**Computed lattice parameter a, minimum direct gap and density of selected crystals of space group R32 that contain sulfur**

The table lists the lattice parameter a, minimum direct gap and density of 7 crystals of space group R32 that contain sulfur, calculated with PBEsol in VASP.

| crystal | a (Å) | minimum direct gap (eV) | density (g/cm³) |
|---|---|---|---|
| Ag3SBr | 6.7722 | 0.792 | 6.620 |
| Zr2CdHgS6 | 6.6072 | 1.165 | 5.178 |
| GaInS3 | 6.3644 | 0.602 | 4.679 |
| AlInS3 | 6.3169 | 1.713 | 4.062 |
| LaYAl2S6 | 6.6740 | 1.343 | 4.044 |
| AlGaS3 | 6.0773 | 1.655 | 3.655 |
| YAlS3 | 6.4623 | 1.796 | 3.388 |

The density and the minimum direct gap tend to move in opposite directions, a higher density usually being accompanied by a smaller minimum direct gap. An exception is seen for Ag3SBr and GaInS3: Ag3SBr has the higher density of the two (6.620 g/cm³ against 4.679 g/cm³), yet its minimum direct gap is larger (0.792 eV against 0.602 eV). Among the 4 crystals that contain aluminium, the density averages 3.787 g/cm³, against 5.492 g/cm³ among the others.